Table of maximum shift of a host atom and outward shift of the neighbours for scandium vacancies

Listed below are 14 scandium vacancies with their maximum shift of a host atom and outward shift of the neighbours. All values were computed with MACE-MPA-0 using MACE 0.3.16.

| crystal | crystal structure | defect | max. shift of a host atom (Å) | mean outward shift of neighbours (Å) |
|---|---|---|---|---|
| ScSb | rock salt | Sc vacancy, cell of 31 atoms | 0.05 | -0.049 |
| Sc7AlN8 | Cmmm | Sc vacancy (site 1 of 3), cell of 31 atoms | 0.15 | 0.098 |
| Sc2SO2 | P6_3/mmc | Sc vacancy, cell of 29 atoms | 0.28 | 0.252 |
| Y3Sc2AlN6 | P3m1 | Sc vacancy (site 2 of 2), cell of 35 atoms | 0.19 | 0.186 |
| Y2ScAlN4 | R-3m | Sc vacancy, cell of 31 atoms | 0.16 | 0.158 |
| ScInN2 | C2/m | Sc vacancy (site 1 of 2), cell of 23 atoms | 0.17 | 0.148 |
| YSc2In2N5 | Cm | Sc vacancy (site 2 of 2), cell of 29 atoms | 0.21 | 0.188 |
| Sc8Se | P-62m | Sc vacancy (12-fold site), cell of 26 atoms | 0.12 | 0.015 |
| ScInO3 | R32 | Sc vacancy, cell of 39 atoms | 0.25 | 0.222 |
| Sc4AlInN6 | C2/m | Sc vacancy (site 2 of 2), cell of 23 atoms | 0.17 | 0.141 |
| Y2ScInN4 | R3m | Sc vacancy, −3.6% biaxial strain in the (0001) plane, cell of 31 atoms | 0.17 | 0.140 |
| YSc2InN4 | R3m | Sc vacancy (site 1 of 2), cell of 31 atoms | 0.16 | 0.149 |
| ScAl3N4 | Pmm2 | Sc vacancy, cell of 31 atoms | 0.26 | 0.224 |
| YSc4GaN6 | P2/m | Sc vacancy (site 2 of 2), cell of 23 atoms | 0.42 | 0.115 |

Of the crystals listed, the Sc vacancy in Sc2SO2 has the largest outward shift of the neighbours (0.252 Å) and the Sc vacancy in ScSb the smallest (-0.049 Å). The table shows a broad positive relation between outward shift of the neighbours and maximum shift of a host atom: a larger outward shift of the neighbours usually accompanies a larger maximum shift of a host atom. An exception is the Sc vacancy in Y3Sc2AlN6: its outward shift of the neighbours is larger than that of the Sc vacancy in YSc4GaN6 (0.186 Å against 0.115 Å), yet its maximum shift of a host atom is smaller (0.19 Å against 0.42 Å).